**Computed density, mean nearest-neighbour distance and formation energy of crystals of space group Fd-3m**

This table holds the density, mean nearest-neighbour distance and formation energy that I calculated for 10 crystals of space group Fd-3m. The calculations were done with PBE in VASP 6.6.1. I did not calculate the mean atomic mass. It is taken from the formula of each crystal.

```
crystal   mean atomic mass (u)  density (g/cm³)  mean nearest-neighbour distance (Å)  formation energy (eV/atom)
CsAlS2                    56.0              2.8                                2.715                     −1.0815
KRe2S6                    67.1              4.3                                2.503                     −0.1641
Si3Sb4                    81.6              5.1                                2.671                      0.3697
Ge3Sb4                   100.7              5.7                                2.747                      0.2957
Ta2Zn2O7                  55.0              7.4                                2.040                     −2.1690
Nb2Pb2O7                  64.7              7.5                                2.104                     −2.1601
Ta2Sn2O7                  64.7              7.7                                2.094                     −2.2328
Nb2C                      65.9              7.7                                2.185                     −0.4639
Sn2Bi2O7                  69.8              8.2                                2.159                     −1.4805
Ge2Bi2O7                  61.4              8.2                                2.037                     −1.4242
```

The largest value of mean nearest-neighbour distance in this set, 2.747 Å, is that of Ge3Sb4. The smallest, 2.037 Å, is that of Ge2Bi2O7. In most cases I see a larger mean nearest-neighbour distance go along with a higher formation energy. KRe2S6 and CsAlS2 are an exception. KRe2S6 has the higher formation energy (−0.1641 eV/atom against −1.0815 eV/atom). Yet its mean nearest-neighbour distance is smaller, at 2.503 Å against 2.715 Å. The densities here are likely slightly too low, since PBE usually gives volumes slightly larger than measured.